Listed below are the ionisation energy, band gap and electron affinity of 9 films that contain phosphorus, as calculated using HSE06@PBE and the GPAW 26.7.0 code. Structural relaxation had been carried out beforehand using PBE.

| crystal | crystal structure | film | ionisation energy (eV) | band gap (eV) | electron affinity (eV) |
|---|---|---|---|---|---|
| AlP(110) | zinc blende | 3.9 Å | 6.557 | 3.107 | 3.5 |
| Mg2PBr(11-20) | R3m | 4.2 Å | 5.838 | 2.553 | 3.3 |
| AlGa3As2P2(010) | Cm | 8.0 Å | 5.655 | 1.861 | 3.8 |
| GaIn5P6(10-10) | P31m | 18.7 Å | 5.513 | 1.601 | 3.9 |
| Al4As3P(010) | Cm | 10.0 Å | 5.822 | 1.516 | 4.3 |
| BP(10-10) | wurtzite | 13.8 Å | 5.339 | 1.252 | 4.1 |
| AlGa5P6(010) | Cm | 5.8 Å | 5.956 | 1.153 | 4.8 |
| In3SbP2(110) | – | 13 Å, Sb at the surface | 4.594 | 0.902 | 3.7 |
| Ga2AsP(100) | C2/m | 13.1 Å | 4.811 | 0.703 | 4.1 |

Of all entries, AlP(110) shows the highest ionisation energy, 6.557 eV, and In3SbP2(110) the lowest, 4.594 eV. For most of the crystals, a higher ionisation energy goes together with a larger band gap.

One departure from the trend involves AlGa5P6(010) and AlGa3As2P2(010): AlGa5P6(010) has the higher ionisation energy of the two (5.956 eV versus 5.655 eV) but the smaller band gap (1.153 eV versus 1.861 eV). Although Mg2PBr(11-20) and Al4As3P(010) have nearly the same ionisation energy (5.838 eV and 5.822 eV), their band gap differs markedly (2.553 eV and 1.516 eV).